Calculated volume per atom, formation energy and Poisson's ratio of crystals that contain scandium

This table gathers volume per atom, formation energy and Poisson's ratio for 10 crystals that contain scandium. All of them came from LDA calculations run in Quantum ESPRESSO 7.5.

| crystal | volume per atom (Å³) | formation energy (eV/atom) | Poisson's ratio |
|---|---|---|---|
| Sc3PbS4 (Pm-3m) | 18.76 | -1.553 | 0.27 |
| YScGaInN4 (P2/m) | 11.66 | -1.083 | 0.32 |
| YScN2 (Pmmn) | 12.45 | -2.154 | 0.21 |
| ScPb3S4 (Pm-3m) | 23.09 | -0.814 | 0.32 |
| YSc2AlN4 (P2/m) | 11.12 | -1.899 | 0.22 |
| ScN (zinc blende) | 13.82 | -1.928 | 0.37 |
| Sc2ZrB6 (R-3m) | 9.70 | -0.978 | 0.12 |
| ScZr2B6 (R-3m) | 9.80 | -1.045 | 0.13 |
| Ba2ScGaO4F2 (I4/mmm) | 13.05 | -3.327 | 0.26 |
| ScPt (CsCl type) | 16.83 | -1.234 | 0.37 |

Broadly, the crystals with the larger volumes per atom were also those with the higher Poisson's ratios. One exception was Sc3PbS4 compared with ScN. Its volume per atom was larger, at 18.76 Å³ versus 13.82 Å³, but its Poisson's ratio, at 0.27, was lower than the 0.37 of ScN.